Computed elastic constant C44 and Young's modulus for crystals of space group P-3m1 that contain fluorine

The table lists the elastic constant C44 and Young's modulus of 9 crystals of space group P-3m1 that contain fluorine, calculated with SevenNet-0 in SevenNet 0.13.0.

| crystal | C44 (GPa) | Young's modulus (GPa) |
|---|---|---|
| MgMn2F6 | 50.7 | 59 |
| Ca2PbF6 | 37.8 | 76 |
| Na5LiF6 | 29.5 | 66 |
| SrPb2F6 | 28.2 | 69 |
| TiTl2F6 | 8.0 | 19 |
| Ag3Br2F | 6.3 | 17 |
| K2TiF6 | 4.3 | 24 |
| Cs2LiFeF6 | 2.4 | 19 |
| LiTl2FeF6 | 1.1 | 15 |

In general, the Young's modulus is higher where the elastic constant C44 is higher. MgMn2F6 and SrPb2F6 are one exception to this tendency: MgMn2F6 has the higher elastic constant C44 (50.7 GPa against 28.2 GPa), yet its Young's modulus is lower (59 GPa against 69 GPa). The elastic constant C44 ranges from 1.1 GPa for LiTl2FeF6 to 50.7 GPa for MgMn2F6.